Crystals of two elements: calculated formation energy and mean nearest-neighbour distance

We calculated the formation energy and mean nearest-neighbour distance of 18 crystals of two elements with LDA, using SIESTA, and collect the results in the table below. The mean atomic mass is determined by the composition and is therefore not an outcome of the calculations.

| crystal | structure | mean atomic mass (u) | formation energy (eV/atom) | mean nearest-neighbour distance (Å) |
|---|---|---|---|---|
| Sn5Bi3 | R3m | 152.6 | 0.0181 | 3.086 |
| PbSe | rock salt | 143.1 | −0.5920 | 3.045 |
| AuPt | R-3m | 196.0 | 0.0433 | 2.798 |
| CuI | rock salt | 95.2 | −0.1991 | 2.787 |
| ZrIr3 | Cu3Au type | 167.0 | −0.7654 | 2.765 |
| ZrRh3 | Cu3Au type | 100.0 | −0.7173 | 2.748 |
| NbMo3 | R-3m | 95.2 | −0.0786 | 2.726 |
| In3Rh2 | P-3m1 | 110.1 | −0.3630 | 2.693 |
| Li3Sb | P6_3/mmc | 35.6 | −0.6802 | 2.646 |
| VZn3 | Cu3Au type | 61.8 | −0.0919 | 2.617 |
| PtRu3 | P-6m2 | 124.6 | 0.0012 | 2.608 |
| MoSi2 | P6_222 | 50.7 | −0.5624 | 2.541 |
| NiCu2 | Immm | 61.9 | 0.0217 | 2.447 |
| RuSe4 | C2/m | 83.4 | −0.1589 | 2.445 |
| Ir3Si2 | P-3m1 | 126.6 | −0.6299 | 2.396 |
| SiGe | P-6m2 | 50.4 | 0.0210 | 2.382 |
| NbS | P6_3/mmc | 62.5 | −0.8128 | 2.378 |
| Ge3N4 | I-43d | 39.1 | −0.3912 | 1.850 |

Among the crystals considered, Sn5Bi3 has the largest mean nearest-neighbour distance (3.086 Å), whereas Ge3N4 has the smallest mean nearest-neighbour distance (1.850 Å). The mean atomic mass and the mean nearest-neighbour distance are positively correlated: where the mean atomic mass is higher, the mean nearest-neighbour distance is usually larger too. For Ir3Si2 and Li3Sb the trend is reversed: Ir3Si2 has the higher mean atomic mass of the two (126.6 u against 35.6 u), while its mean nearest-neighbour distance is smaller (2.396 Å against 2.646 Å).